**Results for platinum-doped crystals: gap between filled and empty levels, substitution energy and change in volume per atom**

We calculated the gap between filled and empty levels, substitution energy and change in volume per atom of 13 platinum-doped crystals with PBEsol. The runs were done in the unnamed code. The table below collects the results.

| crystal | crystal structure | defect | gap between filled and empty levels (eV) | substitution energy (eV) | change in volume (%) |
|---|---|---|---|---|---|
| MgSe | zinc blende | Pt-doped, cell of 54 atoms | 0.000 | 4.268 | -0.421 |
| BiFeO3 | R3c | Pt-doped, cell of 40 atoms | 0.000 | 2.845 | 0.997 |
| PbTiO3 | P4mm | Pt-doped, cell of 30 atoms | 2.034 | 8.241 | -2.394 |
| ZnO | wurtzite | Pt-doped, cell of 36 atoms | 0.229 | 5.359 | 0.917 |
| CuSbS2 | Pnma | Pt-doped, cell of 32 atoms | 0.000 | 0.978 | 2.027 |
| SiO2 | P4_2/mnm | Pt-doped, cell of 48 atoms | 2.974 | 7.610 | 2.397 |
| ZrO2 | P4_2/nmc | Pt-doped, cell of 48 atoms | 2.303 | 10.028 | 1.130 |
| ZnS | wurtzite | Pt-doped, cell of 36 atoms | 0.081 | 3.157 | 0.093 |
| SiC | zinc blende | Pt-doped, cell of 32 atoms | 0.000 | 4.893 | 1.702 |
| LiNbO3 | R3c | Pt-doped, cell of 70 atoms | 0.000 | 6.963 | 1.083 |
| Cu2O | Pn-3m | Pt-doped, cell of 24 atoms | 0.000 | 0.882 | 1.167 |
| Hf3N4 | I-43d | Pt-doped, cell of 28 atoms | 0.266 | 7.681 | 1.408 |
| Cu2ZnSnSe4 | I-42m | Pt-doped, cell of 32 atoms | 0.000 | 1.490 | -1.958 |

At 2.397 %, Pt-doped SiO2 shows the largest change in volume per atom of the set. Pt-doped PbTiO3 shows the smallest, with -2.394 %. Knowing the change in volume per atom of a crystal here does not indicate its gap between filled and empty levels in any clear way.